Calculated formation energy, lattice parameter c and volume per atom of crystals of space group P-4m2 that contain selenium

We consider here 6 crystals of space group P-4m2 that contain selenium, whose formation energy, lattice parameter c and volume per atom were computed with MS2 in VASP and are listed in the table that follows.

<table>
<tr><th>crystal</th><th>formation energy (eV/atom)</th><th>c (Å)</th><th>volume per atom (Å³)</th></tr>
<tr><td>MgHgSe2</td><td>-0.760</td><td>5.94</td><td>27.576</td></tr>
<tr><td>ZnCdSe2</td><td>-0.603</td><td>5.98</td><td>25.506</td></tr>
<tr><td>HgCdSe2</td><td>-0.372</td><td>6.12</td><td>28.980</td></tr>
<tr><td>HgPbSe2</td><td>-0.188</td><td>6.60</td><td>34.100</td></tr>
<tr><td>HgSnSe2</td><td>-0.089</td><td>6.64</td><td>33.224</td></tr>
<tr><td>CdPbSe2</td><td>-0.382</td><td>6.66</td><td>33.814</td></tr>
</table>

The lattice parameter c ranges from 5.94 Å for MgHgSe2 to 6.66 Å for CdPbSe2. Taken as a whole, the table shows the volume per atom increasing with the lattice parameter c, albeit not in every case. Compare ZnCdSe2 with MgHgSe2. With 5.98 Å against 5.94 Å, ZnCdSe2 has a larger lattice parameter c, yet its volume per atom of 25.506 Å³ is smaller than the 27.576 Å³ of MgHgSe2.